**Density of states near the Fermi level, maximum shift of a host atom and defect formation energy of point defects in crystals that contain silicon: calculated values**

The table lists the density of states near the Fermi level, maximum shift of a host atom and defect formation energy of 11 point defects in crystals that contain silicon. I calculated all values with PBEsol in Quantum ESPRESSO.

```
crystal      crystal structure                                                                      defect  DOS within 0.4 eV of the Fermi level (states/eV per atom)  max. shift of a host atom (Å)  defect formation energy (eV)
NbReSi                   P-62m                                                Re vacancy, cell of 26 atoms                                                      0.483                          0.369                           0.8
LaIrSi3                   I4mm                                            O interstitial, cell of 26 atoms                                                      0.302                          0.350                          -2.8
SiGe2C                   P-4m2                                          C-on-Si antisite, cell of 32 atoms                                                      0.082                          0.274                           0.6
Si8GeC7                     Cm                                            C interstitial, cell of 33 atoms                                                      0.064                          0.267                           4.5
Si3Ge2Sn2C3                R3m                                           Li interstitial, cell of 31 atoms                                                      0.130                          0.127                           0.4
Ti5Si3                P6_3/mcm                           Si-on-Ti antisite (8-fold site), cell of 32 atoms                                                      0.715                          0.091                           0.1
TaNiSi            half-Heusler                                                Ta vacancy, cell of 23 atoms                                                      0.398                          0.085                          -0.5
CrSi                     P2_13                                            H interstitial, cell of 33 atoms                                                      0.956                          0.083                           0.0
CoNiSi4                 P4/mmm                                         Ni-on-Si antisite, cell of 24 atoms                                                      0.362                          0.060                           1.2
Pd2Si                   I4/mmm  Si interstitial, +1.5% biaxial strain in the (001) plane, cell of 25 atoms                                                      0.467                          0.059                           1.0
W3Si4Ge2                  Fmm2                  Ge-on-Si antisite (next to 5 Si and 5 W), cell of 27 atoms                                                      0.177                          0.029                           0.7
```

In this set, the Re vacancy in NbReSi has the largest maximum shift of a host atom and the Ge-on-Si antisite in W3Si4Ge2 the smallest maximum shift of a host atom, with values of 0.369 Å and 0.029 Å. Across the table, the maximum shift of a host atom and the density of states near the Fermi level vary without a clear pattern between them. All defects here are neutral. Their energies refer to atoms exchanged with the pure elements.